# Density and volume per atom in a set of crystals that contain rhodium

Listed below are 6 crystals that contain rhodium together with their density and volume per atom, as obtained from calculations with revPBE in Quantum ESPRESSO.

\begin{tabular}{lrr}
\hline
crystal & density (g/cm³) & volume per atom (Å³) \\
\hline
BaRh2P2 (I4/mmm) & 6.569 & 20.480 \\
TiRh (CsCl type) & 8.199 & 15.268 \\
NdRh3C (Pm-3m) & 10.105 & 15.282 \\
TiRh (WC type) & 8.016 & 15.617 \\
TiRh (R-3m) & 7.985 & 15.677 \\
SrRh2P2 (I4/mmm) & 6.195 & 19.052 \\
\hline
\end{tabular}

The data suggest an inverse link between volume per atom and density, in the sense that a lower density is mostly found together with a larger volume per atom. A counterexample is provided by BaRh2P2 and SrRh2P2. The former has the larger volume per atom, 20.480 Å³ as opposed to 19.052 Å³, but the higher density, 6.569 g/cm³ as opposed to 6.195 g/cm³. BaRh2P2 is denser than SrRh2P2 even though its volume per atom is larger. The reason is that its atoms are heavier on average, 81.02 u against 71.08 u, and density is the mean atomic mass divided by the volume per atom. A comparison of group means shows that the 3 crystals that contain titanium average 15.521 Å³ in volume per atom, and the others 18.271 Å³.